For 7 crystals that contain oxygen, we calculated formation energies with r2SCAN+D4 as implemented in the unnamed code, and the results are collected below. The mean atomic mass column is not a result of the calculations but follows from the formula.

```
crystal,structure,mean atomic mass (u),formation energy (eV/atom)
PbZrO3,Amm2,69.28,-2.75
PbZrO3,Pm-3m,69.28,-2.71
V2O5,Pmmn,25.98,-2.50
Na2MoO4,spinel,29.42,-2.26
ZnWO4,P2/c,52.20,-2.17
SrO2,Pnma,39.87,-2.12
Na2CrO4,Cmcm,23.14,-2.09
```

The highest formation energy in the table belongs to Na2CrO4 (-2.09 eV/atom), the lowest to PbZrO3 (Amm2) (-2.75 eV/atom). The formation energy and the mean atomic mass tend to move in opposite directions: where the formation energy is higher, the mean atomic mass is mostly lower. The tendency does not hold for ZnWO4 compared with V2O5. Although the formation energy of ZnWO4 is higher, at -2.17 eV/atom against -2.50 eV/atom, its mean atomic mass of 52.20 u is higher than the 25.98 u of V2O5.